### Table of volume per atom and band gap for crystals of space group P-1

The following table contains the volume per atom and band gap of 10 crystals of space group P-1. None of the values are measured. They were obtained from calculations with PBE in VASP. The column for mean atomic mass comes from the chemical formula alone and not from the calculations.

\begin{tabular}{lrrr}
\hline
crystal & volume per atom (Å³) & mean atomic mass (u) & band gap (eV) \\
\hline
Mg10ZnCdO12 & 10.012 & 25.5 & 3.0 \\
Si2GeSnO8 & 9.497 & 31.3 & 2.2 \\
Ba2NaCu2AgO4 & 19.157 & 59.7 & 1.5 \\
YSc4Al4InN10 & 10.856 & 31.6 & 1.0 \\
Sc8Al2GaInN12 & 11.021 & 31.9 & 0.8 \\
Sc8AlInN10 & 11.408 & 32.1 & 0.5 \\
YSc8InN10 & 12.020 & 35.2 & 0.5 \\
CuWSe4 & 22.309 & 93.9 & 0.0 \\
Mo6PbSe4S4 & 20.585 & 81.8 & 0.0 \\
Mn4Al11 & 14.039 & 34.4 & 0.0 \\
\hline
\end{tabular}

- The largest volume per atom in the table belongs to CuWSe4 (22.309 Å³), while Si2GeSnO8 has the smallest (9.497 Å³).
- A higher mean atomic mass usually goes together with a larger volume per atom in this table.
- The comparison of Si2GeSnO8 with Mg10ZnCdO12 runs against this pattern. Although Si2GeSnO8 has a higher mean atomic mass (31.3 u versus 25.5 u), its volume per atom of 9.497 Å³ is smaller than that of Mg10ZnCdO12 (10.012 Å³).
- The 4 crystals that contain indium have a mean volume per atom of 11.326 Å³, compared with 15.933 Å³ for the others.